### Computed mean nearest-neighbour distance and maximum zone-centre phonon frequency without LO shift for crystals of space group P3m1

Calculation setup: PET-OMAD-S, code UPET. The table gives mean nearest-neighbour distance and maximum zone-centre phonon frequency without LO shift for 20 crystals of space group P3m1.

| crystal | mean nearest-neighbour distance (Å) | max. phonon at Γ, no LO shift (cm⁻¹) |
|---|---|---|
| PdPtSnSb | 2.7330 | 204 |
| Cd4Hg2Se5S | 2.6133 | 252 |
| Cd8Te3Se4S | 2.6568 | 270 |
| AuBiS2 | 2.5673 | 271 |
| Ti2TaW3 | 2.7104 | 290 |
| ReWTeSe9 | 2.4824 | 292 |
| AlIn5Sb6 | 2.7793 | 306 |
| MgCu3Se2S2 | 2.2959 | 307 |
| In3AsP2 | 2.5597 | 320 |
| Mg2CuAsP | 2.5223 | 368 |
| Si7Sn5 | 2.4818 | 444 |
| GeSn2C | 2.3206 | 504 |
| GaInAs2N4 | 2.0066 | 578 |
| Zr2TaC2N | 2.2448 | 623 |
| Nb2VCN2 | 2.1267 | 664 |
| Si3C | 2.0220 | 698 |
| Ta4VWC6 | 2.1758 | 708 |
| ZnGeN2 | 1.8724 | 760 |
| Ga5BSb2N4 | 1.9708 | 975 |
| InBN2 | 1.7055 | 1132 |

Mean nearest-neighbour distance ranges from 1.7055 Å for InBN2 to 2.7793 Å for AlIn5Sb6. There is an inverse tendency between maximum zone-centre phonon frequency without LO shift and mean nearest-neighbour distance. Where the maximum zone-centre phonon frequency without LO shift is higher, the mean nearest-neighbour distance is mostly smaller. The tendency breaks for AlIn5Sb6 and Cd4Hg2Se5S. Although the maximum zone-centre phonon frequency without LO shift of AlIn5Sb6 (306 cm⁻¹) is higher than that of Cd4Hg2Se5S (252 cm⁻¹), the mean nearest-neighbour distance of AlIn5Sb6 (2.7793 Å) is larger than that of Cd4Hg2Se5S (2.6133 Å). A further exception is Ta4VWC6 against GaInAs2N4. Ta4VWC6 has 708 cm⁻¹ for maximum zone-centre phonon frequency without LO shift and GaInAs2N4 has 578 cm⁻¹, so Ta4VWC6 has the higher maximum zone-centre phonon frequency without LO shift, while the mean nearest-neighbour distance of Ta4VWC6 (2.1758 Å) is larger than that of GaInAs2N4 (2.0066 Å). Calculations of this kind don't show whether all of these crystals can be made. Some of them exist only on paper.